Energy above the bulk and mean nearest-neighbour distance of sheets that contain tin

We report energy above the bulk and mean nearest-neighbour distance of 12 sheets that contain tin, all computed with PBE+D3(BJ) using GPAW.

| crystal | form | energy above the bulk (J/m²) | mean nearest-neighbour distance (Å) |
|---|---|---|---|
| Mo3SnTe8 | single layer | 0.58 | 2.771 |
| Ti3SnSe8 | single layer | 0.48 | 2.580 |
| CdSnS3 | 2 layers | 0.47 | 2.559 |
| MoSnSe3S | single layer | 0.47 | 2.530 |
| PtSn2Se4S2 | 2 layers | 0.41 | 2.546 |
| TiSn2Se6 | single layer | 0.41 | 2.622 |
| GeSnSe4 | single layer | 0.38 | 2.609 |
| ZrSnSe2S2 | single layer | 0.37 | 2.581 |
| SnSe2 | 3 layers | 0.37 | 2.726 |
| GeSnSe2S2 | 3 layers | 0.37 | 2.524 |
| HfSnSeS3 | single layer | 0.34 | 2.574 |
| Sn3SeS5 | 2 layers | 0.33 | 2.593 |

The mean nearest-neighbour distance ranges from 2.524 Å for GeSnSe2S2 to 2.771 Å for Mo3SnTe8. The energy above the bulk appears unrelated to the mean nearest-neighbour distance within this set. Ti3SnSe8 and HfSnSeS3 have nearly the same mean nearest-neighbour distance (2.580 Å and 2.574 Å) but clearly different energies above the bulk (0.48 J/m² and 0.34 J/m²).